## Worked example: bulk modulus and elastic constant C44 for crystals of four elements

Each row of the table is one of 7 crystals of four elements. The columns give bulk modulus and elastic constant C44, calculated with MACE-MPA-0 and the program MACE.

| crystal | bulk modulus (GPa) | C44 (GPa) |
|---|---|---|
| TiNiWMo (F-43m) | 214.7 | 80.6 |
| Co2Ni2RuSi10 (R3m) | 171.1 | 47.9 |
| KLaTa2O6 (P4/mmm) | 191.2 | 43.4 |
| SrCaSb4O12 (P-31m) | 94.4 | 38.1 |
| AlGaAg2O4 (R-3m) | 147.1 | 28.8 |
| Al8Sb4AsP3 (R3m) | 66.5 | 26.6 |
| Sr2TiMoS6 (I4/m) | 72.0 | 21.8 |

For TiNiWMo the elastic constant C44 is 80.6 GPa, the highest value in the table. For Sr2TiMoS6 it is 21.8 GPa, the lowest value. The elastic constant C44 and the bulk modulus go roughly hand in hand here. A higher elastic constant C44 generally comes with a higher bulk modulus. Co2Ni2RuSi10 and KLaTa2O6 run against this tendency. Although Co2Ni2RuSi10 has the higher elastic constant C44 (47.9 GPa, compared with 43.4 GPa for KLaTa2O6), its bulk modulus of 171.1 GPa is lower than the 191.2 GPa of KLaTa2O6. We should keep one limit in mind. The calculations say nothing about whether each crystal can be made. Some are purely theoretical.